Using PBEsol in VASP, we calculate the formation energy, density and volume per atom for each of 8 crystals of two elements. The table shows the values.

| crystal | structure | formation energy (eV/atom) | density (g/cm³) | volume per atom (Å³) |
|---|---|---|---|---|
| CsCl | P6_3/mmc | -1.9664 | 2.8 | 50.54 |
| La2Sb | I4/mmm | -0.9279 | 7.0 | 31.38 |
| AuBi3 | Cu3Au type | 0.1540 | 12.7 | 26.84 |
| Au3Se2 | P-42_1m | 0.1497 | 11.4 | 21.80 |
| InAu3 | P-6m2 | 0.0019 | 16.1 | 18.21 |
| Hf4Zn3 | P6/mmm | -0.1873 | 12.2 | 17.71 |
| MnAu3 | Cmmm | 0.0537 | 16.3 | 16.47 |
| RhGe | P2_13 | -0.5523 | 10.2 | 14.22 |

The density tends to rise with the formation energy: where the formation energy is higher, the density is mostly higher too. AuBi3 and MnAu3 go against this tendency: AuBi3 has the higher formation energy (0.1540 eV/atom against 0.0537 eV/atom), yet its density is lower, 12.7 g/cm³ against 16.3 g/cm³. The formation energy ranges from -1.9664 eV/atom for CsCl to 0.1540 eV/atom for AuBi3.